**Computed volume per atom, density and density of states near the Fermi level of crystals that contain iron**

This table covers 15 crystals that contain iron. Its columns show the volume per atom, density and density of states near the Fermi level. Each value is the result of a calculation with r2SCAN, done in the unnamed code.

\begin{tabular}{lrrrr}
\hline
crystal & structure & volume per atom (Å³) & density (g/cm³) & DOS within 0.2 eV of the Fermi level (states/eV per atom) \\
\hline
MnFe3 & P-6m2 & 9.986 & 9.25 & 1.151 \\
Sr2TiFeO6 & Fm-3m & 11.607 & 5.36 & 0.142 \\
Fe2Co3Ni3 & P4mm & 10.904 & 8.84 & 0.642 \\
FePt & CsCl type & 14.194 & 14.68 & 1.078 \\
Fe3As & Pm-3n & 12.370 & 8.14 & 0.563 \\
FeSb & P6/mmm & 18.947 & 7.78 & 0.579 \\
SrLaFe2O5 & P4/mmm & 13.032 & 5.92 & 0.229 \\
FeNi & Pmma & 11.269 & 8.44 & 0.539 \\
Fe3Ge & P6\_3/mmc & 12.262 & 8.13 & 0.533 \\
Fe2Co3Ni3 & Fmmm & 10.920 & 8.83 & 0.646 \\
MnFeF6 & R-3 & 14.192 & 3.29 & 0.243 \\
FeNiB2 & P2\_1/m & 7.720 & 7.32 & 0.332 \\
Fe2CoNi2 & I4mm & 11.345 & 8.43 & 0.838 \\
NaFeAs & P4/nmm & 17.193 & 4.95 & 0.461 \\
VFeO3 & R3c & 9.944 & 5.17 & 0.365 \\
\hline
\end{tabular}

Crystals with a higher density mostly have a higher density of states near the Fermi level as well. The rule is not strict, though. The tendency does not hold for SrLaFe2O5 and NaFeAs. With 5.92 g/cm³ against 4.95 g/cm³, SrLaFe2O5 has the higher density, but with 0.229 states/eV per atom against 0.461 states/eV per atom, its density of states near the Fermi level is lower. At the top for density of states near the Fermi level stands MnFe3, with 1.151 states/eV per atom. At the bottom stands Sr2TiFeO6, with 0.142 states/eV per atom.